Consider the 13 crystals that contain beryllium in the table below, whose mean nearest-neighbour distance and density have been obtained from PET-MAD-S 1.6+D3(BJ) calculations run in UPET. Unlike the other columns, the mean atomic mass needs no calculation of this kind, since it follows from the formula.

| crystal | structure | mean nearest-neighbour distance (Å) | density (g/cm³) | mean atomic mass (u) |
|---|---|---|---|---|
| Zn2BeHg3Se6 | Cm | 2.426 | 6.825 | 101.28 |
| BeIBr | Ima2 | 2.266 | 3.886 | 71.94 |
| BeTe | zinc blende | 2.434 | 5.108 | 68.31 |
| BeTe | R-3m | 2.459 | 4.862 | 68.31 |
| BeTe | P-3m1 | 2.459 | 4.863 | 68.31 |
| BeBr2 | Ibam | 2.188 | 3.517 | 56.27 |
| Be2TeSe | P-4m2 | 2.299 | 4.791 | 56.15 |
| BeSe | wurtzite | 2.223 | 4.309 | 43.99 |
| BeSe | zinc blende | 2.223 | 4.321 | 43.99 |
| LaBe2N2Cl | P-6m2 | 2.050 | 4.811 | 36.73 |
| YBe2N2Cl | P-6m2 | 1.997 | 4.060 | 28.40 |
| Be8SeS7 | F-43m | 2.104 | 2.684 | 23.47 |
| BeS | zinc blende | 2.097 | 2.401 | 20.54 |

Along BeS 2.097 Å, BeSe (zinc blende) 2.223 Å, BeTe (zinc blende) 2.434 Å, where only one element is exchanged for its heavier neighbour in the same group, the mean nearest-neighbour distance goes up each time. The mean atomic mass and the mean nearest-neighbour distance tend to rise together: where the mean atomic mass is higher, the mean nearest-neighbour distance is usually larger too. A case that runs against it is Zn2BeHg3Se6, whose mean atomic mass of 101.28 u exceeds the 68.31 u of BeTe (R-3m), while its mean nearest-neighbour distance of 2.426 Å is smaller than the value for BeTe (R-3m), 2.459 Å. A second exception appears when BeIBr is compared with BeTe (zinc blende). BeIBr has the higher mean atomic mass (71.94 u against 68.31 u), yet its mean nearest-neighbour distance of 2.266 Å is smaller than the 2.434 Å found for BeTe (zinc blende).